## Calculated electron affinity, band gap and ionisation energy of films with (001) faces that contain oxygen

The table below gives the electron affinity, band gap and ionisation energy of 12 films with (001) faces that contain oxygen. All values were calculated with LDA in VASP.

```json
[
  {"crystal": "Ti3S2O4(001)", "crystal structure": "–", "film": "9 Å, S at the surface", "electron affinity (eV)": 5.76, "band gap (eV)": 0.464, "ionisation energy (eV)": 6.22},
  {"crystal": "TaNO(001)", "crystal structure": "P2_1/c", "film": "7.6 Å", "electron affinity (eV)": 5.44, "band gap (eV)": 1.749, "ionisation energy (eV)": 7.19},
  {"crystal": "TiO2(001)", "crystal structure": "I4_1/amd", "film": "9.5 Å", "electron affinity (eV)": 5.09, "band gap (eV)": 1.416, "ionisation energy (eV)": 6.50},
  {"crystal": "SiO2(001)", "crystal structure": "–", "film": "9 Å, O at the surface", "electron affinity (eV)": 4.53, "band gap (eV)": 3.611, "ionisation energy (eV)": 8.14},
  {"crystal": "Si5S2O8(001)", "crystal structure": "–", "film": "9 Å, S at the surface", "electron affinity (eV)": 4.44, "band gap (eV)": 2.759, "ionisation energy (eV)": 7.20},
  {"crystal": "WPbO4(001)", "crystal structure": "I4_1/a", "film": "5.8 Å", "electron affinity (eV)": 3.77, "band gap (eV)": 2.500, "ionisation energy (eV)": 6.27},
  {"crystal": "ZrHfO4(001)", "crystal structure": "P2_1/c", "film": "5.3 Å", "electron affinity (eV)": 3.53, "band gap (eV)": 3.501, "ionisation energy (eV)": 7.03},
  {"crystal": "Na4Br2O(001)", "crystal structure": "I4/mmm", "film": "21.8 Å", "electron affinity (eV)": 2.37, "band gap (eV)": 2.116, "ionisation energy (eV)": 4.48},
  {"crystal": "HfO2(001)", "crystal structure": "rutile", "film": "8.0 Å", "electron affinity (eV)": 2.32, "band gap (eV)": 3.167, "ionisation energy (eV)": 5.49},
  {"crystal": "BaSrSnO4(001)", "crystal structure": "–", "film": "13 Å, Sr at the surface", "electron affinity (eV)": 2.12, "band gap (eV)": 2.807, "ionisation energy (eV)": 4.92},
  {"crystal": "MgO(001)", "crystal structure": "rock salt", "film": "10.4 Å", "electron affinity (eV)": 1.74, "band gap (eV)": 3.773, "ionisation energy (eV)": 5.51},
  {"crystal": "Ba2SnO4(001)", "crystal structure": "I4/mmm", "film": "19.8 Å", "electron affinity (eV)": 1.37, "band gap (eV)": 2.720, "ionisation energy (eV)": 4.09}
]
```

No crystal in the table exceeds the ionisation energy of SiO2(001), which is 8.14 eV, and none falls below that of Ba2SnO4(001), which is 4.09 eV. As a rule, the ionisation energy is higher where the electron affinity is larger, though the rule is not strict. One exception is Ti3S2O4(001). Its electron affinity is larger than that of Si5S2O8(001) (5.76 eV against 4.44 eV), and still its ionisation energy, at 6.22 eV, is lower than that of Si5S2O8(001), at 7.20 eV.